**Calculated formation energy and band gap on the k-point mesh of crystals of space group Imma**

This table gives calculated values, not measured ones: the formation energy and band gap on the k-point mesh of 10 crystals of space group Imma, obtained with PBE+U in VASP. Zero stands for any gap under 0.1 eV. The formula alone fixes the mean atomic mass, so this column is not a calculated result.

| crystal | mean atomic mass (u) | formation energy (eV/atom) | gap on the k-point mesh (eV) |
|---|---|---|---|
| CsMnCoF6 | 40.1 | -2.77 | 0.94 |
| K2MgVF7 | 26.0 | -3.40 | 2.56 |
| RbMgVF6 | 30.5 | -3.45 | 2.40 |
| LiMnBiO4 | 47.8 | -1.79 | 0.00 |
| CsVNiF6 | 39.6 | -2.96 | 2.40 |
| Gd2ScNbO7 | 51.3 | -3.67 | 2.37 |
| Li2MnCdF7 | 28.6 | -2.73 | 1.28 |
| AlFeAg2F7 | 39.2 | -2.57 | 1.20 |
| CsFePtF5 | 59.9 | -2.28 | 1.06 |
| Na2AlNiF7 | 24.1 | -3.19 | 5.67 |

LiMnBiO4 marks the lower end of the band gap on the k-point mesh values with 0.00 eV, and Na2AlNiF7 the upper end with 5.67 eV. The table shows a tendency for the band gap on the k-point mesh to decrease as the formation energy increases. The tendency does not hold between Na2AlNiF7 and Gd2ScNbO7: the formation energy is -3.19 eV/atom for Na2AlNiF7 and -3.67 eV/atom for Gd2ScNbO7, but the band gap on the k-point mesh is 5.67 eV for Na2AlNiF7 and 2.37 eV for Gd2ScNbO7, so Na2AlNiF7 has the larger band gap on the k-point mesh. Another exception involves AlFeAg2F7 and CsMnCoF6. The formation energy of AlFeAg2F7 is higher than that of CsMnCoF6, at -2.57 eV/atom versus -2.77 eV/atom, but its band gap on the k-point mesh of 1.20 eV is larger than the 0.94 eV of CsMnCoF6. Averaged over the 3 crystals that contain manganese, the band gap on the k-point mesh is 0.74 eV, compared with 2.52 eV for the rest.